Each of the 11 point defects in crystals that contain phosphorus in the table has its change in volume per atom and distance to the site's neighbours from a calculation with PBEsol, run in VASP 6.6.1.

```
crystal    crystal structure                      defect  change in volume (%)  mean distance to neighbours (Å)
Na4PBr                  R-3m   S-doped, cell of 24 atoms                  −4.6                             2.92
Nb2AsP                    Pc   W-doped, cell of 32 atoms                  −0.6                             2.54
TaNbP2                  Pmm2                     12.5% S                  −0.4                             2.52
In2AsP                  P3m1                    5.56% Ge                  −0.3                             2.46
InPt5P                P4/mmm  Cd-doped, cell of 28 atoms                  −0.1                             2.84
Al2BP3                  P3m1                    16.7% Se                   0.6                             2.47
In2CuPS2               I-4m2                      10% As                   0.8                             2.48
Nb2PN               P6_3/mmc                    12.5% Se                   1.1                             2.67
Ga4As3P                  R3m  Sn-doped, cell of 32 atoms                   1.6                             2.55
Al2InAsP2               P3m1  Pb-doped, cell of 24 atoms                   1.7                             2.67
Ga3SbAsP                Imm2                    16.7% Pb                   6.6                             2.79
```

No clear connection between the change in volume per atom and the distance to the site's neighbours appears among these crystals. Of all entries, Ga3SbAsP with 16.7% Pb shows the largest change in volume per atom and S-doped Na4PBr the smallest change in volume per atom.